# The defect formation energy, maximum shift of a host atom and outward shift of the neighbours of point defects in crystals that contain zinc

The table below lists the defect formation energy, maximum shift of a host atom and outward shift of the neighbours of 12 point defects in crystals that contain zinc, which I calculated with PET-OMat-S in UPET 0.3.1.

| crystal | crystal structure | defect | defect formation energy (eV) | max. shift of a host atom (Å) | mean outward shift of neighbours (Å) |
|---|---|---|---|---|---|
| Zn3Cd2HgTe6 | P3m1 | Cd vacancy (site 2 of 2), cell of 35 atoms | 2.0 | 0.28 | −0.3 |
| Zn5CdS6 | P3m1 | S vacancy (site 1 of 6), cell of 35 atoms | 3.7 | 0.52 | −0.2 |
| Zn2SeS | P3m1 | S vacancy, cell of 35 atoms | 3.6 | 0.91 | −0.2 |
| ZnBeSe2 | P3m1 | Be vacancy, cell of 35 atoms | 2.9 | 0.26 | 0.0 |
| ZnSnN2 | R3m | Sn-on-Zn antisite, cell of 28 atoms | 0.8 | 0.07 | 0.0 |
| BaMg2Zn2Si3 | P-4m2 | Zn vacancy, cell of 31 atoms | 0.8 | 0.21 | 0.1 |
| MgZnCdO3 | P3m1 | Cd vacancy, cell of 23 atoms | 3.3 | 0.12 | 0.1 |
| Zn4SiSnO8 | I-4 | Zn vacancy, cell of 27 atoms | 6.0 | 0.21 | 0.1 |
| MgZnO2 | C2/m | Zn vacancy, cell of 47 atoms | 4.0 | 0.15 | 0.1 |
| Ca3Zn2Cu2P4 | P-3m1 | Ca-on-Zn antisite, cell of 44 atoms | −0.2 | 0.18 | 0.2 |
| MgZn4O5 | Imm2 | Zn vacancy (site 1 of 2), cell of 29 atoms | 5.5 | 0.25 | 0.2 |
| ZnGa2Te4 | I-4 | Te-on-Zn antisite, cell of 35 atoms | 2.3 | 0.48 | 0.4 |

If we sort the table by defect formation energy, the Ca-on-Zn antisite in Ca3Zn2Cu2P4 comes at one end with −0.2 eV and the Zn vacancy in Zn4SiSnO8 at the other with 6.0 eV. I can make out no clear relation between maximum shift of a host atom and defect formation energy in this table. If I average the defect formation energy over the 4 crystals that contain oxygen, I get 4.7 eV. For the rest the mean is 2.0 eV.